# Crystals of space group Cmcm: band gaps

For this report, 8 crystals of space group Cmcm were studied. Their band gaps, as calculated with PBE+U in GPAW, are shown in the table. Before these calculations, the crystal structures were relaxed with PBEsol, which is another method. The mean atomic mass is included for comparison. It is found from the formula rather than from the calculations.

```
crystal  mean atomic mass (u)  band gap (eV)
SrFeTeO                    72           0.00
SrCuTeO                    74           0.00
SrNiTeO                    72           0.00
SrZnTeO                    74           0.68
CuSeO4                     34           0.81
MnSeO4                     33           1.28
MgMoO4                     31           3.88
MgWO4                      45           4.63
```

When the crystals are compared, those with a larger band gap usually show a lower mean atomic mass, though there may be exceptions. SrZnTeO departs from this tendency: its band gap is larger than that of SrFeTeO (0.68 eV against 0.00 eV), yet its mean atomic mass is higher (74 u against 72 u). Likewise, MgWO4 does not follow the pattern when it is compared with MnSeO4. With 4.63 eV for MgWO4 and 1.28 eV for MnSeO4, MgWO4 has the larger band gap, but its mean atomic mass is higher (45 u against 33 u). If the table is split, the 4 crystals that contain tellurium give a mean band gap of 0.17 eV, and the remaining crystals give 2.65 eV.